# Crystals of space group Amm2 that contain selenium and their minimum optical phonon frequency, maximum zone-centre phonon frequency without LO shift, mean nearest-neighbour distance and band gap

VASP calculations with PBE supplied the minimum optical phonon frequency, maximum zone-centre phonon frequency without LO shift, mean nearest-neighbour distance and band gap of the 7 crystals of space group Amm2 that contain selenium tabulated below.

| crystal | min. optical phonon at Γ (cm⁻¹) | max. phonon at Γ, no LO shift (cm⁻¹) | mean nearest-neighbour distance (Å) | band gap (eV) |
|---|---|---|---|---|
| Na4SeS | −75.60 | 247 | 2.89 | 1.4 |
| CaZn3Se4 | 16.60 | 253 | 2.52 | 1.3 |
| Ag4SeS | 31.20 | 295 | 2.48 | 0.7 |
| MgCd2HgSe4 | 24.74 | 263 | 2.65 | 0.3 |
| Zn2TeSe | −60.74 | 186 | 2.57 | 0.0 |
| Cu4SeS | 52.34 | 369 | 2.27 | 0.0 |
| CdHg3SeS3 | 21.38 | 261 | 2.60 | 0.0 |

A larger mean nearest-neighbour distance goes, on the whole, with a lower minimum optical phonon frequency. Against the trend, MgCd2HgSe4 combines a larger mean nearest-neighbour distance than CaZn3Se4 (2.65 Å versus 2.52 Å) with a higher minimum optical phonon frequency (24.74 cm⁻¹ versus 16.60 cm⁻¹). Between Cu4SeS, at 2.27 Å, and Na4SeS, at 2.89 Å, lie all other mean nearest-neighbour distances of the table. Imaginary phonon frequencies appear in the table with a negative sign. If one is present, the structure is not stable in the form shown.